## Films with (110) faces that contain platinum: computed work function and density of states near the Fermi level

Here are 9 films with (110) faces that contain platinum. For each one we give the work function and density of states near the Fermi level, calculated with PBEsol in GPAW.

```
crystal         crystal structure                    film  work function (eV)  DOS within 0.2 eV of the Fermi level (states/eV per atom)
AlPt(110)                  P4/mmm                  18.1 Å                4.86                                                      0.333
PtSi(110)                       –  8 Å, Si at the surface                4.84                                                      0.368
AlAuPt2(110)                    –  8 Å, Al at the surface                4.96                                                      0.422
NiPtSi(110)          half-Heusler                   7.7 Å                5.06                                                      0.528
SrPdPtAs2(110)             P4/nmm                   6.6 Å                4.02                                                      0.674
AlNiPt(110)                     –  8 Å, Ni at the surface                5.02                                                      0.697
FeNiPt2(110)                 Pmmm                   8.6 Å                5.31                                                      1.098
FePt(110)                       –  8 Å, Fe at the surface                5.07                                                      1.107
NiPt(110)                  P4/mmm                  11.4 Å                5.41                                                      1.523
```

Compare the density of states near the Fermi level with the work function. On the whole, a higher density of states near the Fermi level comes with a larger work function. SrPdPtAs2(110) and AlPt(110) break the pattern. SrPdPtAs2(110) has the higher density of states near the Fermi level, at 0.674 states/eV per atom against 0.333 states/eV per atom. Its work function, 4.02 eV, is smaller than the 4.86 eV of AlPt(110).